The net spin moments per atom shown here for 8 crystals that contain nickel were not measured but calculated, with PW91 as implemented in SIESTA. Before these calculations, the structures were relaxed with PBEsol. The column for the mean atomic mass was determined by the formula of each compound, not by the calculations.

```
crystal	structure	mean atomic mass (u)	net moment per atom (μB)
Fe3CoNi8	Pmmm	58	1.271
FeNi3	Cmmm	58	1.165
CoNiPt2	Pmmm	127	0.829
FeNiSn2	P6/mmm	88	0.489
BaNi2P2O8	R-3	34	0.000
MgNiO2	R-3m	29	0.000
BaNi2Sb2O8	R-3	48	0.000
BaNi2As2O8	R-3	41	0.000
```

A mean net spin moment per atom of 0.000 μB was found for the 4 crystals that contain oxygen, and one of 0.939 μB for the rest. In most cases, a larger net spin moment per atom was accompanied by a higher mean atomic mass. An exception to this tendency was Fe3CoNi8: its net spin moment per atom was larger than that of CoNiPt2 (1.271 μB against 0.829 μB), yet its mean atomic mass was lower (58 u against 127 u).